## Crystals of space group I4_1/amd: band gap and density

SIESTA was used to calculate the band gap and density of 12 crystals of space group I4_1/amd with vdW-DF-cx, and the results were entered in the table.

| crystal | band gap (eV) | density (g/cm³) |
|---|---|---|
| HfSiO4 | 5.3 | 6.92 |
| HfO2 | 4.4 | 8.33 |
| ZrO2 | 3.8 | 4.76 |
| TiO2 | 2.0 | 3.88 |
| SnO2 | 1.1 | 5.85 |
| NaBiS2 | 0.8 | 5.19 |
| LaSi2 | 0.0 | 5.03 |
| SrSi2 | 0.0 | 3.52 |
| In | 0.0 | 6.93 |
| Cu2GeO4 | 0.0 | 5.79 |
| Sn | 0.0 | 7.05 |
| CaSi2 | 0.0 | 2.60 |

No clear relation between the density and the band gap appeared in this table.